Calculated band gaps for crystals of space group Aem2

For 9 crystals of space group Aem2, the band gaps were calculated with r2SCAN using VASP, and the results are collected in the table below. The geometries used here are not relaxed with the same method as the properties. They come from an earlier relaxation with PBEsol. Unlike the other columns, the mean atomic mass is taken from the formula rather than from the calculations. Calculations of this sort leave open whether each of these crystals can be made. Some have so far existed only on paper.

```
crystal     mean atomic mass (u)  band gap (eV)
CaIn2Se4                    83.7           1.89
ZnIn2Se4                    87.3           1.39
GaInHgSe4                  100.1           0.69
GaInHgTe4                  127.9           0.63
CdAg2GeSe4                  89.6           0.18
GaFe2AgTe4                 100.0           0.00
MgGePb2N4                   70.9           0.00
Hg4Te2SeS                  146.1           0.00
CuAg2AsSe4                  83.8           0.00
```

Averaged over the 4 crystals that contain indium, the band gap is 1.15 eV. For the remaining crystals the average is 0.04 eV. There is no evident trend linking the mean atomic mass to the band gap across these entries.